**Calculated volume per atom and density of crystals of space group P4/mmm**

The table lists the volume per atom and density of 18 crystals of space group P4/mmm, calculated with PBE+D3 in CP2K. The mean atomic mass is not a calculated result but follows directly from the chemical formula.

```
crystal    volume per atom (Å³)  density (g/cm³)  mean atomic mass (u)
Cs2BaPbI6                55.347            4.116                137.18
CsPbI2Br                 47.956            4.666                134.76
Cs2NaBiI6                47.934            4.362                125.92
CsRbBrCl                 45.160            3.068                 83.43
K3HI2                    43.000            2.395                 62.02
Te                       32.054            6.610                127.60
LaLuSn6                  26.707            7.975                128.27
NaBiSe2                  26.155            6.189                 97.48
Ca2AgGe                  24.045            4.500                 65.16
InAs                     23.945            6.579                 94.87
K4HF3                    19.853            2.242                 26.80
Ba2CuHgO4                18.971            6.595                 75.35
RbCu4S3                  17.937            5.043                 54.48
AlPbS2F                  17.782            5.926                 63.46
BaGeSO2                  16.515            5.510                 54.80
BaSiSO2                  14.727            5.175                 45.89
MgCdO2                   11.975            5.849                 42.18
MgZnO2                    9.809            5.150                 30.42
```

Among the listed crystals, the volume per atom of Cs2BaPbI6 is largest and that of MgZnO2 is smallest, with 55.347 Å³ and 9.809 Å³ respectively. Crystals with a higher mean atomic mass tend to have a larger volume per atom as well. An exception to this tendency is InAs: its mean atomic mass is higher than that of K3HI2 (94.87 u against 62.02 u), yet its volume per atom is smaller (23.945 Å³ against 43.000 Å³). Averaged over the 4 crystals that contain caesium, the volume per atom is 49.099 Å³. For the other crystals the average is 21.677 Å³.